These 13 films that contain tellurium are listed with their band gap, mean nearest-neighbour distance and surface energy, which we calculated with r2SCAN in VASP.

| crystal | crystal structure | film | band gap (eV) | mean nearest-neighbour distance (Å) | surface energy (J/m²) |
|---|---|---|---|---|---|
| Cs2TeCl6(111) | Fm-3m | 18.1 Å | 3.0 | 2.8059 | 0.080 |
| Cd2TeS(11-20) | R3m | 4.4 Å | 2.5 | 2.5494 | 0.239 |
| Zn5Te4Se(11-20) | R3m | 4.2 Å | 2.9 | 2.5115 | 0.255 |
| SnPb4Te5(11-20) | R-3m | 9.1 Å | 1.0 | 3.0377 | 0.260 |
| Cd4Te2SeS(11-20) | R3m | 11.0 Å | 1.6 | 2.6497 | 0.261 |
| Zn5HgTe6(010) | Cm | 13.0 Å | 1.7 | 2.6301 | 0.307 |
| MgCd2Te2Se(010) | Cm | 9.0 Å | 2.3 | 2.6471 | 0.319 |
| ZnCd2Te2Se(010) | Imm2 | 6.6 Å | 1.5 | 2.6397 | 0.334 |
| PtTe(10-10) | NiAs type | 14.6 Å | 0.0 | 2.7834 | 0.399 |
| SnPb4Te3S2(11-20) | R-3m | 6.6 Å | 0.0 | 2.8751 | 0.452 |
| CdAg2SiTe4(100) | I-42m | 9.4 Å | 0.7 | 2.6052 | 0.504 |
| ReTe2(001) | Pa-3 | 13.1 Å | 0.0 | 2.6399 | 0.628 |
| LaAsTe(010) | Pnma | 8.3 Å | 0.9 | 2.7989 | 0.788 |

The highest surface energy belongs to LaAsTe(010), at 0.788 J/m², and the lowest surface energy to Cs2TeCl6(111), at 0.080 J/m². As the surface energy goes up, the band gap mostly goes down. Take MgCd2Te2Se(010) and SnPb4Te5(11-20): the surface energy is higher for MgCd2Te2Se(010) (0.319 J/m² against 0.260 J/m²), but the band gap is larger (2.3 eV against 1.0 eV).